## Shear modulus and maximum zone-centre phonon frequency without LO shift calculated for crystals that contain copper

Using the unnamed code, we computed the shear modulus and maximum zone-centre phonon frequency without LO shift of 15 crystals that contain copper at the r2SCAN level. The results are listed in the table.

```
crystal     structure  shear modulus (GPa)  max. phonon at Γ, no LO shift (cm⁻¹)
AlCuPt2         I-4m2                41.93                                 232.1
GaInCu2O4       P-3m1                46.72                                 739.5
AlCuSe2         I-42d                31.52                                 367.0
AlGaCu2O4       P-3m1                76.26                                 794.6
ScAlCu2O4       P-3m1                60.41                                 771.4
ScInCu2O4       P-3m1                44.30                                 737.3
ZnCu2GeSe4      I-42m                30.12                                 264.5
NiCu           P4/mmm                69.49                                 287.7
CuO          P4_2/mmc                24.16                                 536.7
CuIr2W         P4/mmm               134.00                                 232.8
CuIr2          I4/mcm                59.37                                 454.0
TiAl2Cu         P-6m2                77.77                                 342.8
ScGaCu2O4       P-3m1                54.18                                 752.7
Cu6PtAs         Fm-3m                47.57                                 237.9
TaAlNiCu         P4mm                69.88                                 312.5
```

The shear modulus and the maximum zone-centre phonon frequency without LO shift vary largely independently of one another in the present data. The highest maximum zone-centre phonon frequency without LO shift in the table belongs to AlGaCu2O4 (794.6 cm⁻¹) and the lowest maximum zone-centre phonon frequency without LO shift to AlCuPt2 (232.1 cm⁻¹).